Surface energy and mean nearest-neighbour distance of films that contain silicon

The table lists the surface energy and mean nearest-neighbour distance of 13 films that contain silicon. All values were calculated with PET-OMat-S in UPET.

| crystal | crystal structure | film | surface energy (J/m²) | mean nearest-neighbour distance (Å) |
|---|---|---|---|---|
| Si5Ge2C(100) | I-4 | 10.5 Å | 1.38 | 2.13 |
| ZrPtSi2(110) | Pmn2_1 | 10.0 Å | 1.08 | 2.51 |
| TiPtSi2(010) | Pmn2_1 | 5.5 Å | 1.54 | 2.51 |
| SiC3(11-20) | R3m | 5.6 Å | 1.15 | 1.52 |
| CaNi2Si2(100) | I4/mmm | 4.0 Å | 1.28 | 2.38 |
| PtIrSiGe(010) | P2_1/m | 3.6 Å | 1.07 | 2.38 |
| PtSi(001) | Pnma | 9.0 Å | 1.37 | 2.43 |
| NiPt5Si3(010) | Amm2 | 16.9 Å | 1.42 | 2.40 |
| Co2NiSi6(11-20) | P-3m1 | 5.6 Å | 1.57 | 2.30 |
| MnIrSi(010) | Pnma | 7.7 Å | 2.22 | 2.44 |
| SiGeO4(100) | Cmmm | 9.1 Å | 1.12 | 1.78 |
| CoNiSi(100) | Pmn2_1 | 3.7 Å | 2.06 | 2.35 |
| LaIrSi3(100) | I4mm | 6.4 Å | 1.21 | 2.54 |

MnIrSi(010) came out with the highest surface energy (2.22 J/m²), while PtIrSiGe(010) had the lowest (1.07 J/m²). In this set, the surface energy did not follow the mean nearest-neighbour distance in any clear way. CaNi2Si2(100) and CoNiSi(100) showed that a similar mean nearest-neighbour distance (2.38 Å against 2.35 Å) need not mean a similar surface energy: they had 1.28 J/m² and 2.06 J/m².